# Table of substitution energy and distance to the site's neighbours for bismuth-doped crystals that contain sulfur

For 13 bismuth-doped crystals that contain sulfur, the table gives the substitution energy and distance to the site's neighbours as calculated with PBEsol in VASP.

| crystal | crystal structure | defect | substitution energy (eV) | mean distance to neighbours (Å) |
|---|---|---|---|---|
| CoSbS | Pmn2_1 | Bi-doped, cell of 24 atoms | 0.613 | 2.5551 |
| Sn2TeS | R-3m | Bi-doped, cell of 28 atoms | 0.699 | 3.0176 |
| As4Te3S3 | – | Bi-doped, sheet, cell of 20 atoms | 0.877 | 3.0700 |
| BaAg2SnS4 | I222 | Bi-doped, cell of 32 atoms | 1.296 | 2.6618 |
| NbSeS | – | Bi-doped, sheet, cell of 36 atoms | 1.317 | 3.0530 |
| Ge2SnSe2S | P3m1 | Bi-doped, cell of 24 atoms | 1.749 | 2.9362 |
| Sn4Pb2Se3S3 | Pm | Bi-doped, cell of 24 atoms | 1.752 | 3.0547 |
| Rh3Sn2S2 | R-3m | Bi-doped, cell of 28 atoms | 1.765 | 2.6571 |
| Pb4Se3S | R-3m | Bi-doped, cell of 32 atoms | 2.088 | 3.1087 |
| Cd2SeS | R3m | Bi-doped, −3% biaxial strain in the (0001) plane, cell of 28 atoms | 2.108 | 2.7850 |
| In4SeS3 | Pm | Bi-doped, cell of 32 atoms | 2.378 | 2.8788 |
| Zn2Cd3Se2S3 | Cm | Bi-doped, cell of 30 atoms | 2.944 | 2.6959 |
| CdS | wurtzite | Bi-doped, cell of 36 atoms | 3.025 | 2.7977 |

The distance to the site's neighbours does not follow the substitution energy in any clear way here. Among the crystals, 3 contain cadmium. Their mean substitution energy is 2.692 eV, that of the others 1.453 eV.